This section reports calculated bulk modulus, shear modulus and maximum zone-centre phonon frequency without LO shift for 8 crystals of space group P6_3/mmc that contain germanium. All values were obtained with SevenNet-l3i5 as implemented in SevenNet.

```
crystal	bulk modulus (GPa)	shear modulus (GPa)	max. phonon at Γ, no LO shift (cm⁻¹)
NiIrGe	235.03	57	285.2
NiPtGe	182.32	33	244.8
NiPdGe	157.94	36	254.9
MgScGe	71.41	18	273.5
SiGe3C2	123.97	27	306.6
LaRu3SiGe	183.18	53	403.7
Ge	56.02	26	220.4
MnPtGe	108.02	14	219.2
```

At the two ends of the range in bulk modulus are Ge, with 56.02 GPa, and NiIrGe, with 235.03 GPa. Crystals with a higher bulk modulus tend to have a higher shear modulus as well, although the relation is not strict. Not every pair follows the trend, however. MnPtGe has a higher bulk modulus than Ge, with 108.02 GPa compared with 56.02 GPa, but its shear modulus of 14 GPa is lower than the 26 GPa of Ge. For NiPtGe and LaRu3SiGe, the bulk modulus values of 182.32 GPa and 183.18 GPa are nearly equal, whereas the shear modulus values of 33 GPa and 53 GPa are not.